We calculated the Debye temperature, bulk modulus and elastic constant C11 for 12 crystals that contain tellurium using PET-OMat-S in UPET 0.3.1, and the results are gathered in the table.

| crystal | elastic Debye temperature (K) | bulk modulus (GPa) | C11 (GPa) |
|---|---|---|---|
| Ba2ZrTe4 (I4/mmm) | 152.3 | 35.6 | 65.31 |
| MgCd4Te4Se (R3m) | 162.6 | 36.0 | 57.19 |
| ZnCd4Te4Se (R3m) | 168.2 | 37.0 | 59.59 |
| NiPdTeSe (P3m1) | 178.8 | 100.9 | 127.46 |
| Sn5Te3Se2 (R-3m) | 193.8 | 40.3 | 66.21 |
| GeSn4Te5 (R-3m) | 195.5 | 39.7 | 66.25 |
| Mg6CdTe4Se3 (R3m) | 197.7 | 37.6 | 58.15 |
| ZnTe (zinc blende) | 199.6 | 41.0 | 55.90 |
| Cr5NiTe6 (P-3m1) | 223.4 | 49.3 | 86.66 |
| Mg2Be2TeSe3 (R3m) | 281.5 | 48.9 | 76.37 |
| FeNiTe2 (P-3m1) | 289.3 | 117.7 | 181.79 |
| Li2AlPTe (P4/mmm) | 313.6 | 42.0 | 93.76 |

The bulk modulus mostly follows the elastic constant C11. Crystals whose elastic constant C11 is higher generally show a higher bulk modulus. Compare Ba2ZrTe4 with ZnTe. The elastic constant C11 is 65.31 GPa for Ba2ZrTe4 and 55.90 GPa for ZnTe, so Ba2ZrTe4 has the higher elastic constant C11. Even so, its bulk modulus is lower: 35.6 GPa against 41.0 GPa. The elastic constant C11 spans a range from 55.90 GPa for ZnTe up to 181.79 GPa for FeNiTe2, which mark the lowest and highest values in the set.